For 15 point defects in crystals that contain nickel, the outward shift of the neighbours and maximum shift of a host atom listed in the table are results of calculations carried out with LAMMPS at the EAM level.

```
crystal      crystal structure                                                                               defect  mean outward shift of neighbours (Å)  max. shift of a host atom (Å)
FeNiPd2                   P2/m                    Ni-on-Pd antisite (next to 4 Fe, 2 Ni and 6 Pd), cell of 32 atoms                                -0.033                          0.042
TaNi5                    F-43m                                                  Ni-on-Ta antisite, cell of 24 atoms                                 0.002                          0.024
Fe2CoNi4Pd                Pmmm                                           Ni vacancy (site 1 of 3), cell of 31 atoms                                -0.024                          0.067
Al5Ni                     Cmmm                                                  Al-on-Ni antisite, cell of 36 atoms                                 0.067                          0.092
Fe3CoNi8                  Cmmm                                           Ni vacancy (site 1 of 3), cell of 23 atoms                                -0.032                          0.065
FeNiPt2                 P4/mmm                                                         Ni vacancy, cell of 31 atoms                                -0.029                          0.081
Al4Ni3                    C2/m                                    Ni-on-Al antisite (site 2 of 2), cell of 35 atoms                                 0.027                          0.247
CoNi3Pd4                  R-3m                                                  Pd-on-Co antisite, cell of 32 atoms                                 0.037                          0.042
FeNi2Pt                   Cmmm                                                         Fe vacancy, cell of 31 atoms                                -0.045                          0.179
CoNiCu                    P3m1                                                  Co-on-Ni antisite, cell of 27 atoms                                 0.001                          0.002
Al3Ni2                   P-3m1                                    Ni-on-Al antisite (6-fold site), cell of 30 atoms                                 0.067                          0.184
FeNi4Pd2Pt                Pmm2  Ni vacancy (site 4 of 4), −0.5% biaxial strain in the (010) plane, cell of 31 atoms                                -0.042                          0.121
TaCo3Ni3Mo                Amm2                                    Ta-on-Co antisite (site 1 of 2), cell of 32 atoms                                 0.048                          0.206
Fe6Co3Ni2Pd               Cmmm                    Ni-on-Fe antisite (next to 4 Co, 4 Fe and 4 Ni), cell of 24 atoms                                 0.003                          0.010
NiAu                      R-3m                                                         Ni vacancy, cell of 31 atoms                                 0.007                          0.080
```

Across the table, the maximum shift of a host atom and the outward shift of the neighbours appear largely unrelated. Those 3 crystals in the table that contain aluminium show a mean maximum shift of a host atom of 0.174 Å, the rest one of 0.077 Å.